The table below lists the transverse speed of sound, estimated Vickers hardness and longitudinal speed of sound of 9 crystals that contain tin, calculated with PET-MAD-S 1.6 in UPET 0.3.1.

```
crystal	transverse speed of sound (km/s)	estimated Vickers hardness (GPa)	longitudinal speed of sound (km/s)
Si4GeSn (C222)	3.456	6.6	6.0
Si5Ge2Sn5 (Pmm2)	2.644	4.9	4.7
GeSn (Pmma)	2.147	3.8	3.9
Si5SnC6 (P3m1)	6.103	22.8	9.9
GeSn4C3 (Amm2)	2.651	6.8	4.9
Si21Ge2Sn (Cmm2)	3.958	6.3	7.1
Si2GeSnC2 (I-4m2)	4.142	12.7	7.0
Si4Ge7Sn3 (R3m)	2.733	5.3	4.8
GeSn2N4 (P2_1/m)	2.733	6.4	5.8
```

On the whole, the transverse speed of sound tends to be higher where the longitudinal speed of sound is higher. This does not hold for GeSn4C3 and Si4Ge7Sn3. Although GeSn4C3 has a higher longitudinal speed of sound, 4.9 km/s against 4.8 km/s, its transverse speed of sound of 2.651 km/s is lower than the 2.733 km/s of Si4Ge7Sn3. If you separate the 3 crystals that contain carbon from the others, the mean transverse speed of sound comes to 4.299 km/s for them and 2.945 km/s for the rest. The lowest transverse speed of sound belongs to GeSn, at 2.147 km/s. The highest belongs to Si5SnC6, at 6.103 km/s.